## Crystals of space group Pmm2 that contain oxygen: minimum direct gaps

Below are the minimum direct gaps for 9 crystals of space group Pmm2 that contain oxygen, calculated with RPBE as implemented in GPAW 26.7.0. These calculations start from structures that had already been relaxed with PBEsol. The mean atomic mass in the table is not a calculated result but follows directly from the formula.

```
crystal	minimum direct gap (eV)	mean atomic mass (u)
Ba2ScTaO6	1.38	59.66
BaCaZr2O6	3.64	45.59
CsLuHf2O6	4.49	76.09
NaLuHf2O6	3.81	65.09
ZrHf2TiO8	2.93	52.01
ZrHf3O8	4.74	62.89
BaZr2PbO6	3.65	62.30
BaZr2SnO6	3.03	53.45
MgZnO2	2.37	30.42
```

The minimum direct gap spans from 1.38 eV for Ba2ScTaO6 up to 4.74 eV for ZrHf3O8. On the whole, a higher mean atomic mass goes along with a larger minimum direct gap in this set.

This does not hold for Ba2ScTaO6 and BaCaZr2O6: the mean atomic mass of Ba2ScTaO6 is higher (59.66 u compared with 45.59 u), but its minimum direct gap is smaller, 1.38 eV against 3.64 eV. Splitting the table, the 4 crystals that contain hafnium come to a mean minimum direct gap of 3.99 eV, and the others to 2.81 eV.